Minimum direct gaps of crystals of three elements

This table covers 12 crystals of three elements. Their minimum direct gaps were calculated in PySCF 2.15.1 at the HSE06 level. The structures had been relaxed beforehand with PBE+D3(BJ). Mean atomic masses come from the chemical formulas, not from the calculations.

\begin{tabular}{lrr}
\hline
crystal & minimum direct gap (eV) & mean atomic mass (u) \\
\hline
KNbCl6 (F-43m) & 3.05 & 43.09 \\
MoSnS4 (P-6m2) & 1.64 & 57.15 \\
ZrHfS4 (P-3m1) & 2.30 & 66.33 \\
ZrSeS (P3m1) & 1.93 & 67.42 \\
ZrPtS4 (P2/m) & 1.67 & 69.09 \\
HfSnS4 (P2/m) & 1.36 & 70.91 \\
SnSeS (P-3m1) & 1.50 & 76.58 \\
SnSeS (I2\_12\_12\_1) & 2.17 & 76.58 \\
Ga2TeSe (P-6m2) & 0.74 & 86.50 \\
WSeS (P-6m2) & 1.41 & 98.29 \\
HfPtSe4 (P2/m) & 1.24 & 114.91 \\
W2TeSe3 (P3m1) & 1.63 & 122.03 \\
\hline
\end{tabular}

In this set, the minimum direct gap is largest for KNbCl6 (3.05 eV) and smallest for Ga2TeSe (0.74 eV). Broadly, a larger minimum direct gap goes with a lower mean atomic mass in this set. Compare SnSeS (I2_12_12_1) and MoSnS4: SnSeS (I2_12_12_1) has the larger minimum direct gap, 2.17 eV against 1.64 eV, yet its mean atomic mass of 76.58 u is higher than the 57.15 u found for MoSnS4. Here too the tendency fails, for W2TeSe3 and HfSnS4. W2TeSe3 has the larger minimum direct gap (1.63 eV against 1.36 eV), and still its mean atomic mass is higher (122.03 u against 70.91 u for HfSnS4). Compare MoSnS4 and W2TeSe3. Their minimum direct gaps are close, 1.64 eV and 1.63 eV, yet their mean atomic masses are 57.15 u and 122.03 u.